Listed here are 11 films that contain germanium with their surface energy relative to the bulk and H2 and minimum direct gap, as calculated with r2SCAN in the unnamed plane-wave code.

```
crystal          crystal structure              film  surface energy against bulk and H2 (J/m²)  minimum direct gap (eV)
GeSn3(11-20)                  P3m1   9.1 Å, H-capped                                       0.41                    1.049
Ge2Sn(11-20)                  P3m1   8.5 Å, H-capped                                       0.35                    1.141
SiGe3Sn2(11-20)               P3m1   6.3 Å, H-capped                                       0.28                    1.657
Ge3Sn(10-10)                 P-3m1   3.6 Å, H-capped                                       0.28                    1.383
GeSn(10-10)                  P-3m1   3.7 Å, H-capped                                       0.28                    0.587
SiGe2Sn(100)                Pmn2_1  10.3 Å, H-capped                                       0.28                    1.201
Si2Ge3Sn(11-20)               P3m1   6.1 Å, H-capped                                       0.21                    1.706
Si2GeSn(11-20)                P3m1   4.1 Å, H-capped                                       0.21                    3.376
Si3Ge(11-20)                  P3m1  15.6 Å, H-capped                                       0.19                    1.420
SiGe(001)                     C2/c   4.8 Å, H-capped                                       0.15                    2.221
Ge2SnC3(010)                  Imm2  10.0 Å, H-capped                                      −0.27                    2.204
```

No crystal here exceeds the surface energy relative to the bulk and H2 of GeSn3(11-20), which is 0.41 J/m², and none falls below that of Ge2SnC3(010), which is −0.27 J/m². On the whole, the minimum direct gap is smaller where the surface energy relative to the bulk and H2 is higher. The tendency does not hold for Ge2Sn(11-20) and GeSn(10-10): with 0.35 J/m² the surface energy relative to the bulk and H2 of Ge2Sn(11-20) is higher than the 0.28 J/m² of GeSn(10-10), while the minimum direct gap of Ge2Sn(11-20), 1.141 eV, is larger than that of GeSn(10-10), 0.587 eV. Another case that does not fit is Si2GeSn(11-20) compared with Ge2SnC3(010). With 0.21 J/m² against −0.27 J/m², Si2GeSn(11-20) has the higher surface energy relative to the bulk and H2, and still its minimum direct gap of 3.376 eV is larger than the 2.204 eV I obtain for Ge2SnC3(010).